### A table of band gap and effective electron mass for crystals that contain strontium

In this section we turn to 9 crystals that contain strontium, whose band gap and effective electron mass were calculated with PBE+D3(BJ) using CP2K 2026.2 and are set out in the table below. The crystal structures used here had been relaxed beforehand with PBE. The mean atomic mass in the table is not a result of the calculations but follows directly from the chemical formula.

```
crystal,structure,band gap (eV),mean atomic mass (u),electron mass (mₑ)
SrCa2F6,Immm,7.0,31.31,0.542
SrMg2Sb2,P-3m1,1.0,75.95,0.292
Sr3SiSe,P3m1,0.5,73.98,0.195
SrMg2Bi2,P-3m1,0.5,110.84,0.039
SrMg2P2,P-3m1,1.5,39.64,0.376
SrMg2As2,P-3m1,1.3,57.21,0.351
SrSn2PbO6,Amm2,1.2,62.82,0.523
Sr2NF,R-3m,1.5,52.06,0.329
BaSr2MgGe2O8,P-3m1,3.7,43.58,0.376
```

- A tendency can be seen between the two properties, in that a higher mean atomic mass usually comes with a smaller band gap.
- Compare SrMg2Sb2 and Sr3SiSe. Although the mean atomic mass of SrMg2Sb2 is higher (75.95 u against 73.98 u), its band gap (1.0 eV) is larger than the 0.5 eV of Sr3SiSe.
- Where a single element is replaced by the next one down its group, the band gap falls each time, as the series SrMg2P2 1.5 eV, SrMg2As2 1.3 eV, SrMg2Sb2 1.0 eV, SrMg2Bi2 0.5 eV shows.